Crystals that contain sulfur, with computed Debye temperature and band gap

Calculations with LDA in GPAW were carried out for 12 crystals that contain sulfur, and the resulting Debye temperature and band gap are tabulated below.

```
crystal      structure  elastic Debye temperature (K)  band gap (eV)
Na2LiY3S6         C2/m                            382            2.0
MgZnS2           P-4m2                            348            2.6
Li2ZnSnS4        I-42m                            296            1.7
MgZnSeS           P3m1                            291            1.6
Mg2CdS3          I-4m2                            288            2.4
BeGaAgS3           P-1                            286            1.8
MgHgS2            P3m1                            209            0.8
Cd2SeS             R3m                            204            0.5
CdHgS2           P-4m2                            190            0.2
CdHg2S3          I-4m2                            180            0.0
HgS        zinc blende                            163            0.0
AgAuS             Cmcm                            149            0.2
```

The Debye temperature and the band gap are seen to rise together in most cases, so that crystals with a higher Debye temperature tend to show a larger band gap. If Li2ZnSnS4 is compared with Mg2CdS3, the tendency is seen to be reversed. The Debye temperature of Li2ZnSnS4 (296 K) is higher than that of Mg2CdS3 (288 K), whereas its band gap (1.7 eV) is smaller than that of Mg2CdS3 (2.4 eV).